**Crystals that contain nickel: formation energy, mean nearest-neighbour distance, maximum atomic spin moment and density**

The table lists the formation energy, mean nearest-neighbour distance, maximum atomic spin moment and density of 7 crystals that contain nickel. All values were calculated with PBE in CP2K.

```
crystal,structure,formation energy (eV/atom),mean nearest-neighbour distance (Å),max. spin moment of an atom (μB),density (g/cm³)
BaSrNiWO6,F-43m,-2.3577,2.1313,1.7,7.1
LiNiAsO4,I-4,-1.1764,1.8106,1.6,3.7
CaNiPI,R3m,-0.7662,2.6487,0.2,3.9
Ni2Rh,CdI2 type,0.0372,2.5355,0.8,9.9
Ni3Pd,P6_3/mmc,0.0462,2.5313,0.7,9.6
TiCrCoNiSb2,R3m,-0.2459,2.5049,3.6,7.3
NiAg,R-3m,0.2925,2.7228,0.4,9.6
```

TiCrCoNiSb2 has the largest maximum atomic spin moment of the table, 3.6 μB. CaNiPI has the smallest, 0.2 μB. Where the maximum atomic spin moment is larger, the mean nearest-neighbour distance is mostly smaller. Compare TiCrCoNiSb2 with LiNiAsO4. TiCrCoNiSb2 has the larger maximum atomic spin moment of the two, 3.6 μB against 1.6 μB. Its mean nearest-neighbour distance is still larger, 2.5049 Å against 1.8106 Å. This pair is an exception.

With PBE, volumes are usually slightly overestimated. This makes densities slightly too low.